# Calculated density of states near the Fermi level, change in volume per atom and distance to the site's neighbours of point defects in crystals that contain selenium

Below are density of states near the Fermi level, change in volume per atom and distance to the site's neighbours of 9 point defects in crystals that contain selenium. All values were calculated with r2SCAN+D3(BJ) in VASP.

| crystal | crystal structure | defect | DOS within 0.4 eV of the Fermi level (states/eV per atom) | change in volume (%) | mean distance to neighbours (Å) |
|---|---|---|---|---|---|
| TiMoSe4 | P-6m2 | V-doped, cell of 24 atoms | 0.39 | −0.31 | 2.4978 |
| VSnSe2S2 | P-3m1 | Al-doped, cell of 24 atoms | 0.43 | −5.25 | 2.4223 |
| NbMoSeS3 | P3m1 | 16.7% Cl | 0.55 | 0.67 | 2.5663 |
| PtTeSe | P-3m1 | 25% Bi | 0.32 | 0.03 | 2.7165 |
| Ta2Se | P4/nmm | Zr-doped, cell of 24 atoms | 0.52 | 0.67 | 3.0505 |
| ZrVSe2S2 | P-3m1 | N-doped, cell of 24 atoms | 0.40 | −3.81 | 2.0566 |
| TiSe2 | CdI2 type | 5.56% As | 0.23 | −1.25 | 2.5227 |
| TiSn2Se3S3 | P3m1 | 25% Bi | 0.19 | 1.36 | 2.7559 |
| ZrSe3 | P2_1/m | 25% La | 0.35 | 6.59 | 3.0222 |

- Change in volume per atom ranges from −5.25 % for Al-doped VSnSe2S2 to 6.59 % for ZrSe3 with 25% La.
- A larger distance to the site's neighbours is mostly found in crystals whose change in volume per atom is larger.
- The trend fails for TiSn2Se3S3 with 25% Bi against Zr-doped Ta2Se. Change in volume per atom: 1.36 % and 0.67 %. Distance to the site's neighbours: 2.7559 Å and 3.0505 Å. So TiSn2Se3S3 with 25% Bi has the larger change in volume per atom, yet its distance to the site's neighbours is smaller.
- The 4 crystals that contain sulfur have a mean change in volume per atom of −1.76 %, the others one of 1.15 %.